### Computed values for crystals of three elements: net spin moment per atom and degree of spin polarisation near the Fermi level

With LAK in VASP, the net spin moment per atom and degree of spin polarisation near the Fermi level were calculated for 6 crystals of three elements. The results are listed in the table. For the structures, an earlier relaxation with PBE was used. The mean atomic mass is fixed by the formula. It is not obtained from the calculations.

| crystal | structure | mean atomic mass (u) | net moment per atom (μB) | degree of spin polarisation (%) |
|---|---|---|---|---|
| Mn2AlSb | P2_1 | 64.7 | 1.39 | 33.5 |
| MnCo2Ge | Heusler | 61.4 | 1.28 | 30.8 |
| FeNi4Ru3 | R-3m | 74.2 | 1.08 | 4.2 |
| MnCoAs2 | Pmn2_1 | 65.9 | 1.02 | 60.3 |
| CoPdPt | I4mm | 120.1 | 0.89 | 51.5 |
| CoNiCu | I4mm | 60.4 | 0.86 | 60.9 |

The degree of spin polarisation near the Fermi level ranges from 4.2 % for FeNi4Ru3 to 60.9 % for CoNiCu. The degree of spin polarisation near the Fermi level and the net spin moment per atom tend to move in opposite directions. A higher degree of spin polarisation near the Fermi level is mostly found with a smaller net spin moment per atom. Against this tendency, the net spin moment per atom of Mn2AlSb (1.39 μB) is larger than that of FeNi4Ru3 (1.08 μB), although Mn2AlSb has a higher degree of spin polarisation near the Fermi level (33.5 % against 4.2 %).